Using GPAW at the HSE06@PBE level, we calculated the minimum direct gaps of 9 crystals that contain potassium. The values are listed below. Before these calculations, all structures were relaxed using r2SCAN. Note the mean atomic mass column: it comes straight from the formula rather than from the calculations.

| crystal | structure | mean atomic mass (u) | minimum direct gap (eV) |
|---|---|---|---|
| K3SF | Pm-3m | 33.7 | 3.49 |
| KSrZrNbO6 | P4/nmm | 40.7 | 2.99 |
| K2CdCl4 | I4/mmm | 47.5 | 4.92 |
| K4PbO4 | P-1 | 47.5 | 3.28 |
| K3IO | Pm-3m | 52.0 | 2.59 |
| K4ZnAs2 | C222_1 | 53.1 | 1.48 |
| K2AgSbS4 | Fddd | 54.5 | 2.94 |
| KCaI3 | P4/mbm | 92.0 | 4.54 |
| KBaI3 | Pnma | 111.4 | 4.80 |

The largest minimum direct gap here is that of K2CdCl4, 4.92 eV, and the smallest is found for K4ZnAs2, 1.48 eV. In this table there is no clear relation between the minimum direct gap and the mean atomic mass.